The following table holds 19 crystals that contain magnesium. For each of them the minimum optical phonon frequency, volume per atom and density were calculated with SevenNet-0+D3(BJ), and the program used was SevenNet 0.13.0.

```
crystal               min. optical phonon at Γ (cm⁻¹)  volume per atom (Å³)  density (g/cm³)
Mg3Sb2 (P-3m1)                                  76.97                  25.3              4.2
NaMgHBr2 (P2/m)                                 59.91                  20.2              3.4
MgZn6O7 (R3m)                                   41.16                  12.1              5.2
Mg5SeS4 (Imm2)                                  68.06                  22.9              2.4
Mg2Cd2TeSe3 (P3m1)                              26.11                  28.9              4.6
BaSr2MgSn2O8 (P-3m1)                          -140.36                  15.5              5.4
MgSc2ZrO6 (P4/mmm)                            -277.50                  12.4              4.0
Mg3Zn4CdO8 (Pm)                                 63.94                  12.5              4.8
MgSnN2 (R3m)                                   130.52                  14.1              5.0
BaMgSe2O7 (Ama2)                              -165.82                  13.4              4.9
NaMgHI2 (P2/m)                                  40.39                  24.4              4.1
Mg2Zn5Te6S (R3m)                                18.51                  28.2              4.9
MgZnTe2 (Pmn2_1)                                37.13                  30.5              4.7
Mg2CdSnO4 (Pm)                                  80.97                  12.7              5.6
MgB2F8 (P-3m1)                                  11.91                  11.7              2.6
Mg2HfGeO6 (R3)                                 143.36                  10.7              6.2
MgB2Cl8 (P-3m1)                                -46.67                  24.7              2.0
MgZnIr4O8 (F-43m)                              -58.64                  11.5             10.1
Mg4ZnHgO6 (P-3m1)                              -45.52                  10.2              6.2
```

The minimum optical phonon frequency and the density do not appear to be related in any clear way here. Of all the crystals in the table, Mg2HfGeO6 has the highest minimum optical phonon frequency, 143.36 cm⁻¹, and MgSc2ZrO6 the lowest, -277.50 cm⁻¹. Negative entries in this phonon table should not be read as ordinary frequencies. They mark imaginary frequencies, and an imaginary frequency tells us that the structure is not stable in the form given. Calculations of this kind do not tell us whether all of these crystals can actually be made. Some of them exist only on paper.